# Crystals that contain tantalum: calculated volume per atom, formation energy and density

For 14 crystals that contain tantalum, the volume per atom, formation energy and density listed here were calculated with r2SCAN, using the unnamed plane-wave code.

| crystal | structure | volume per atom (Å³) | formation energy (eV/atom) | density (g/cm³) |
|---|---|---|---|---|
| Ta2NbO6 | P-3m1 | 10.192 | -2.5599 | 10.0 |
| Ta2Nb2VN5 | P-6m2 | 10.403 | -1.3031 | 10.7 |
| Ta5B6 | Cmmm | 10.639 | -0.8450 | 13.8 |
| Ta5C2N3 | R-3m | 10.875 | -0.9181 | 14.8 |
| TaO | rock salt | 11.112 | -0.9645 | 14.7 |
| LaTa2CuO7 | I-4m2 | 13.233 | -2.8760 | 7.7 |
| Ti2TaSi6 | C222 | 14.113 | -0.5137 | 5.8 |
| TiTa3Si8 | C222 | 14.328 | -0.4602 | 7.9 |
| Ta4Cu3 | P6/mmm | 15.137 | 0.0248 | 14.3 |
| HfTaSi2 | P2_1/m | 15.951 | -0.6357 | 10.8 |
| Ta8Ni3Pt | I4_122 | 16.004 | -0.3071 | 15.7 |
| TaWMo | P3m1 | 16.385 | -0.0994 | 15.6 |
| TaWSe8 | P422 | 22.604 | -0.3669 | 7.3 |
| TaNbTe5Se3 | P1 | 27.521 | -0.4183 | 6.9 |

Across the table, the formation energy is highest for Ta4Cu3 (0.0248 eV/atom) and lowest for LaTa2CuO7 (-2.8760 eV/atom). Broadly, the volume per atom and the formation energy move in the same direction: the larger the one, the higher the other, with some exceptions. Against this tendency, TaNbTe5Se3 has a larger volume per atom than Ta4Cu3 (27.521 Å³ against 15.137 Å³) but a lower formation energy (-0.4183 eV/atom against 0.0248 eV/atom). In the comparison of LaTa2CuO7 with Ta5B6, the tendency is also broken. Here LaTa2CuO7 shows the larger volume per atom, 13.233 Å³ as opposed to 10.639 Å³, but a formation energy of -2.8760 eV/atom that is lower than the -0.8450 eV/atom of Ta5B6.